A look at formation energy, density and volume per atom across crystals that contain germanium

So what's in the table: 11 crystals that contain germanium, with formation energy, density and volume per atom for each, worked out using SevenNet-l3i5 in SevenNet.

| crystal | structure | formation energy (eV/atom) | density (g/cm³) | volume per atom (Å³) |
|---|---|---|---|---|
| HfSiGeO6 | P2 | -2.556 | 3.776 | 18.335 |
| GeSnSe2 | P4/mmm | -0.305 | 5.684 | 25.510 |
| NiPtSiGe | Pm | -0.509 | 10.170 | 14.471 |
| HfSiGe2O8 | Pmmm | -2.204 | 6.528 | 10.171 |
| Ti2Si3Ge | P2/c | -0.541 | 4.798 | 14.572 |
| HfGeO4 | R-3m | -2.198 | 8.547 | 10.204 |
| GeSb2S4 | R-3m | -0.099 | 4.454 | 23.668 |
| Mg4Hf2SiGeN8 | P1 | -1.062 | 5.333 | 12.980 |
| SiGe3N4O2 | P1 | -0.835 | 4.068 | 13.633 |
| MgZn3Ge4O12 | C2 | -1.700 | 4.741 | 12.311 |
| CaCu2Ge2 | I4/mmm | -0.379 | 5.871 | 17.672 |

In most cases, a crystal with a higher formation energy also has a larger volume per atom. One exception is Mg4Hf2SiGeN8 against HfSiGeO6: Mg4Hf2SiGeN8 has the higher formation energy (-1.062 eV/atom versus -2.556 eV/atom), but its volume per atom is smaller, 12.980 Å³ versus 18.335 Å³. The 5 crystals that contain oxygen have a mean formation energy of -1.899 eV/atom, the rest -0.483 eV/atom.